### Crystals of space group P3m1 that contain carbon: formation energy and lattice parameter a

The table lists formation energy and lattice parameter a for 9 crystals of space group P3m1 that contain carbon, calculated with PBE in SIESTA 5.4.2.

```
crystal     formation energy (eV/atom)   a (Å)
TiWC2                            0.049  3.5433
Si5Ge2SnC4                       0.390  3.4404
TaSi5C6                         −0.115  3.1476
NbSi5C6                         −0.103  3.1444
SiGe4C3                          0.399  3.1416
WSi3C4                           0.031  3.1185
VSi5C6                          −0.130  3.1141
Ti3Ta5C4                        −0.597  3.0737
TiWC                            −0.514  3.0138
```

The lattice parameter a is largest for TiWC2, at 3.5433 Å, and smallest for TiWC, at 3.0138 Å. Crystals with a larger lattice parameter a mostly have a higher formation energy as well. Compare TiWC2 with SiGe4C3. With 3.5433 Å, TiWC2 has the larger lattice parameter a (against 3.1416 Å), yet its formation energy of 0.049 eV/atom is lower than the 0.399 eV/atom of SiGe4C3.